For 6 crystals with the rock-salt structure, we calculated the lattice parameter a, density, maximum zone-centre phonon frequency without LO shift and Fermi velocity with PBE+D3(BJ) in VASP 6.6.1, and the results are listed in the table.

| crystal | a (Å) | density (g/cm³) | max. phonon at Γ, no LO shift (cm⁻¹) | mean Fermi velocity (×10⁵ m/s) |
|---|---|---|---|---|
| GaAs | 5.32 | 6.390 | 130.12 | 9.550 |
| InSe | 5.84 | 6.461 | 99.73 | 8.489 |
| InAs | 5.67 | 6.908 | 123.24 | 8.267 |
| InS | 5.61 | 5.516 | 132.44 | 7.725 |
| AlAs | 5.23 | 4.722 | 201.86 | 7.571 |
| ZnSe | 5.29 | 6.463 | 86.02 | 4.907 |

Of all the crystals listed, InAs has the highest density (6.908 g/cm³) and AlAs the lowest (4.722 g/cm³). As a rule, the crystals with a higher maximum zone-centre phonon frequency without LO shift have a lower density, though the rule is not strict. InAs and InSe run against this: InAs has the higher maximum zone-centre phonon frequency without LO shift (123.24 cm⁻¹ against 99.73 cm⁻¹), yet its density is higher (6.908 g/cm³ against 6.461 g/cm³). The series AlAs 4.722 g/cm³, GaAs 6.390 g/cm³, InAs 6.908 g/cm³ swaps one element for its heavier neighbour in the same group, and the density rises throughout.